Below are Young's modulus, lattice parameter a, Poisson's ratio and transverse speed of sound for 9 crystals of space group P-43m that contain carbon. These are calculated values, obtained with r2SCAN in the unnamed plane-wave code.

| crystal | Young's modulus (GPa) | a (Å) | Poisson's ratio | transverse speed of sound (km/s) |
|---|---|---|---|---|
| MgBe7C4 | 343.57 | 4.492 | 0.19 | 7.63 |
| Ge7C | 146.85 | 5.407 | 0.21 | 3.33 |
| Ge5C3 | 257.68 | 4.863 | 0.19 | 4.34 |
| GeSn4C3 | 158.13 | 5.327 | 0.24 | 3.14 |
| SnC7 | 488.47 | 4.014 | 0.21 | 6.24 |
| SiSn3C4 | 265.22 | 4.868 | 0.22 | 4.18 |
| Ta4GeC3 | 75.04 | 5.053 | 0.43 | 1.56 |
| GeC7 | 743.95 | 3.851 | 0.13 | 8.51 |
| Ge3C5 | 450.13 | 4.334 | 0.16 | 5.84 |

Where the Young's modulus is higher, the transverse speed of sound is mostly higher too. The tendency does not hold for GeSn4C3 and Ge7C. Here GeSn4C3 has the higher Young's modulus, 158.13 GPa against 146.85 GPa, but a lower transverse speed of sound, 3.14 km/s against 3.33 km/s.